Computed electron affinity, ionisation energy and minimum direct gap of films with (110) faces

The table lists 7 films with (110) faces. For each, it gives the electron affinity, ionisation energy and minimum direct gap. The values were calculated with PW91 in VASP. A prior relaxation with PBEsol supplied the crystal structures.

| crystal | crystal structure | film | electron affinity (eV) | ionisation energy (eV) | minimum direct gap (eV) |
|---|---|---|---|---|---|
| Al5B2N7(110) | – | 11 Å, B at the surface | 5.214 | 6.51 | 1.51 |
| InAs(110) | zinc blende | 19.4 Å | 4.490 | 4.86 | 0.37 |
| InAlN2(110) | I-42d | 6.6 Å | 4.280 | 5.29 | 1.34 |
| HfSiO4(110) | I4_1/amd | 7.0 Å | 3.587 | 7.92 | 4.33 |
| Al5Ga2N7(110) | – | 11 Å, Ga at the surface | 3.571 | 6.02 | 2.60 |
| MgS(110) | rock salt | 7.3 Å | 3.407 | 5.25 | 1.84 |
| ZnCdTe2(110) | I-42d | 4.5 Å | 3.244 | 5.40 | 2.16 |

Ionisation energy and minimum direct gap tended to rise together. A higher ionisation energy usually came with a larger minimum direct gap. An exception appeared with Al5B2N7(110). Its ionisation energy of 6.51 eV exceeded the 5.40 eV of ZnCdTe2(110). Its minimum direct gap of 1.51 eV was nonetheless smaller than that of ZnCdTe2(110), which was 2.16 eV.